Using VASP 6.6.1 at the PBEsol level, we have calculated the maximum zone-centre phonon frequency without LO shift, minimum optical phonon frequency, Debye temperature and basal-plane lattice thermal conductivity at 300 K of 6 crystals that contain antimony. The results are collected in the table below.

```
crystal            max. phonon at Γ, no LO shift (cm⁻¹)  min. optical phonon at Γ (cm⁻¹)  elastic Debye temperature (K)  basal-plane lattice thermal conductivity at 300 K (W/(m K))
Ca3Sb2 (P-3m1)                                   188.16                               81                         219.58                                                            2
AlB2Sb3 (I-4m2)                                  562.01                               59                         368.16                                                           51
GaB2Sb3 (P3m1)                                   574.11                               48                         327.52                                                           34
GaSb (R-3m)                                      241.07                               37                         246.00                                                           17
Ga5Sb3P2 (R3m)                                   349.07                               35                         300.76                                                           17
Ga3In2Sb5 (I-4m2)                                213.76                               25                         223.75                                                           12
```

On the whole, the data show a positive tendency, with a higher Debye temperature mostly found alongside a higher basal-plane lattice thermal conductivity at 300 K. Across the table, the Debye temperature spans from 219.58 K in Ca3Sb2 up to 368.16 K in AlB2Sb3.